Calculations with PBE in GPAW give the densities of states near the Fermi level of the 10 crystals of space group R-3c shown in the table. These calculations start from structures relaxed with PBEsol. The mean atomic mass is not a result of the calculations. It follows directly from the chemical formula.

```
crystal  mean atomic mass (u)  DOS within 0.2 eV of the Fermi level (states/eV per atom)
WF3                        60                                                      1.008
NiSbO3                     46                                                      0.447
Zr3N2                      60                                                      0.411
NaMoO3                     33                                                      0.220
Li2I3                      79                                                      0.962
K2Br3                      64                                                      1.046
Ag2I3                     119                                                      1.006
Au2I3                     155                                                      0.826
NiAsO3                     36                                                      0.353
YNiO3                      39                                                      0.388
```

The density of states near the Fermi level and the mean atomic mass tend to rise together: where the density of states near the Fermi level is higher, the mean atomic mass is usually higher too. The trend does not hold for every pair. WF3 has the higher density of states near the Fermi level (1.008 states/eV per atom against 0.826 states/eV per atom), yet its mean atomic mass is lower than that of Au2I3 (60 u against 155 u). At one end of the density of states near the Fermi level range stands K2Br3 with 1.046 states/eV per atom. At the other end stands NaMoO3 with 0.220 states/eV per atom.